For 6 crystals of three elements, we calculated the net spin moments per atom with TASK, using GPAW, and the results are collected in the table below. All structures had previously been relaxed with rev-vdW-DF2, a different method from the one used for the properties. The mean atomic mass in the table is not a calculated result, but follows directly from the chemical formula.

\begin{tabular}{lrrr}
\hline
crystal & structure & net moment per atom (μB) & mean atomic mass (u) \\
\hline
Co3BrCl5 & Cm & 1.000 & 48 \\
Ni3BrCl5 & Cm & 0.667 & 48 \\
CrSiTe3 & R-3 & 0.600 & 93 \\
CrSnTe3 & R-3 & 0.600 & 111 \\
CrGeTe3 & R-3 & 0.600 & 101 \\
MnPS3 & C2/m & 0.000 & 36 \\
\hline
\end{tabular}

The net spin moment per atom ranges from 0.000 μB for MnPS3 up to 1.000 μB for Co3BrCl5. The net spin moment per atom does not follow the mean atomic mass in any evident way across this set.